### Calculated maximum instantaneous d-shell moment and maximum lasting d-shell moment of crystals of space group P4/mmm

Listed here are maximum instantaneous d-shell moment and maximum lasting d-shell moment for 18 crystals of space group P4/mmm. The values were obtained from calculations with PBEsol+DMFT in w2dynamics 1.1.5 on the bands of Quantum ESPRESSO 7.5. All structures had previously been relaxed using r2SCAN. The DMFT results are for the paramagnetic state at 600 K. The mean atomic mass is derived from the chemical formula rather than from the calculations.

```
crystal   max. instantaneous moment of a d shell (μB)  mean atomic mass (u)  max. lasting moment of a d shell (μB)
CaCuO2                                          0.789                  33.9                                  0.218
Ca2Cr2O5                                        2.986                  29.3                                  2.830
NiPt                                            1.065                 126.9                                  0.324
SrNi3O4                                         1.896                  41.0                                  1.835
Ta3Ru                                           1.506                 161.0                                  0.057
NbAl6Mo                                         1.755                  43.8                                  0.465
NbCo6Mo                                         1.762                  67.8                                  0.549
SrCrO2                                          3.890                  42.9                                  3.816
TiNbAl6                                         1.721                  37.8                                  0.190
TiAl5Co                                         1.657                  34.5                                  0.150
Al5Fe3                                          1.626                  37.8                                  0.274
MgFeO2                                          3.858                  28.0                                  3.838
VCu3                                            2.008                  60.4                                  0.477
CoNiPt2                                         1.919                 126.9                                  1.595
SrCu3O4                                         0.929                  42.8                                  0.815
CrIr                                            2.126                 122.1                                  0.557
Ti2TaBi                                         1.650                 121.4                                  0.143
Ta3WMo2                                         1.728                 153.1                                  0.052
```

The largest maximum instantaneous d-shell moment in the table is found for SrCrO2 (3.890 μB), the smallest for CaCuO2 (0.789 μB). In general, the maximum instantaneous d-shell moment is larger where the maximum lasting d-shell moment is larger.

An exception is seen for SrCu3O4 and Ta3WMo2: SrCu3O4 has the larger maximum lasting d-shell moment of the two (0.815 μB against 0.052 μB), yet its maximum instantaneous d-shell moment is smaller (0.929 μB against 1.728 μB). Against the tendency as well, a maximum instantaneous d-shell moment of 1.065 μB is computed for NiPt, which is smaller than the 1.657 μB of TiAl5Co, although the maximum lasting d-shell moment of NiPt (0.324 μB) is larger than that of TiAl5Co (0.150 μB). Averaged over the 3 crystals that contain chromium, the maximum instantaneous d-shell moment is 3.001 μB. The remaining crystals average 1.725 μB.